Crystals that contain zinc: band gaps

The following table contains band gaps for 6 crystals that contain zinc. The values were calculated with Elk 10.4.9 at the revPBE level. The crystal structures were relaxed beforehand with PBE. No calculation is required for the mean atomic mass, which is determined by the formula.

| crystal | structure | mean atomic mass (u) | band gap (eV) |
|---|---|---|---|
| LaZn3C2 | P6/mmm | 59.85 | 0.000 |
| ZnCdSeS | Pmm2 | 72.21 | 1.002 |
| ZnPbSeS | Pmm2 | 95.90 | 0.647 |
| YZn3C2 | P6/mmm | 51.51 | 0.000 |
| YZn | CsCl type | 77.14 | 0.000 |
| ZnS | P6_3mc | 48.72 | 2.151 |

The 3 crystals that contain sulfur have a mean band gap of 1.267 eV, the others one of 0.000 eV. For these crystals, the mean atomic mass cannot be judged from the band gap, as no clear trend is seen. The band gaps given by revPBE are, as a rule, smaller than the measured values.